Crystals of space group P-4m2 and their minimum direct gaps

I ran 10 crystals of space group P-4m2 through GPAW 26.7.0 at the PBE level. The table gives their minimum direct gaps. The mean atomic mass only depends on the formula. It isn't one of the calculated values.

| crystal | minimum direct gap (eV) | mean atomic mass (u) |
|---|---|---|
| Zr2TiSiO8 | 2.0 | 32.20 |
| ScNbO4 | 2.2 | 33.64 |
| AlIn3P4 | 1.0 | 61.92 |
| Li2ZnCdP2 | 0.9 | 42.27 |
| LuAlCdC2 | 1.2 | 67.68 |
| LuMgAlC2 | 1.1 | 50.06 |
| LaNbO4 | 2.1 | 49.30 |
| YNbO4 | 2.1 | 40.97 |
| Pb2TeS | 0.7 | 143.51 |
| Al2BiSb | 0.4 | 96.18 |

Of all these crystals, ScNbO4 has the largest minimum direct gap and Al2BiSb the smallest. The values are 2.2 eV and 0.4 eV. Mean atomic mass and minimum direct gap tend to go opposite ways. Where the mean atomic mass is higher, the minimum direct gap is usually smaller. LuAlCdC2 and Li2ZnCdP2 go against this. LuAlCdC2 has the higher mean atomic mass of the two (67.68 u against 42.27 u), but its minimum direct gap is larger: 1.2 eV against 0.9 eV.